# Minimum optical phonon frequency, lattice parameter a and maximum zone-centre phonon frequency without LO shift in a set of crystals of space group P4/nmm that contain antimony

For 16 crystals of space group P4/nmm that contain antimony, the minimum optical phonon frequency, lattice parameter a and maximum zone-centre phonon frequency without LO shift were calculated with PET-OMat-S using UPET. The results are collected in the following table.

| crystal | min. optical phonon at Γ (cm⁻¹) | a (Å) | max. phonon at Γ, no LO shift (cm⁻¹) |
|---|---|---|---|
| CeMgBiSb | 51.20 | 4.52 | 227 |
| YMgBiSb | 48.89 | 4.48 | 229 |
| LiBeSb | 19.84 | 4.06 | 474 |
| Na2ScBiSb | -116.84 | 4.32 | 191 |
| NaPbSb | 35.66 | 5.11 | 142 |
| Na2NdBiSb | -32.47 | 4.89 | 287 |
| Co2Sb | 92.08 | 3.80 | 232 |
| ThSb2 | 45.85 | 4.41 | 134 |
| MgMnSb2 | -53.53 | 4.26 | 199 |
| CuAuSb | 42.87 | 4.26 | 185 |
| NaZnSb | 28.21 | 4.51 | 171 |
| LiMnSb2 | -67.01 | 4.18 | 220 |
| KMgSb | 73.49 | 4.85 | 257 |
| NaCdSb | 39.59 | 4.69 | 139 |
| Na2YBiSb | -45.40 | 4.84 | 298 |
| MnZnSb2 | -66.30 | 4.21 | 202 |

For the crystals considered here, the minimum optical phonon frequency and the lattice parameter a vary largely independently of each other. The crystals NaPbSb and Co2Sb mark the two ends of the range in lattice parameter a, with 5.11 Å and 3.80 Å, respectively. A comparison of group means shows that the 6 crystals that contain sodium average 4.73 Å in lattice parameter a, and the others 4.30 Å.

It should be understood that the negative values in the phonon table stand for imaginary frequencies, and that these indicate an instability of the structure in this form.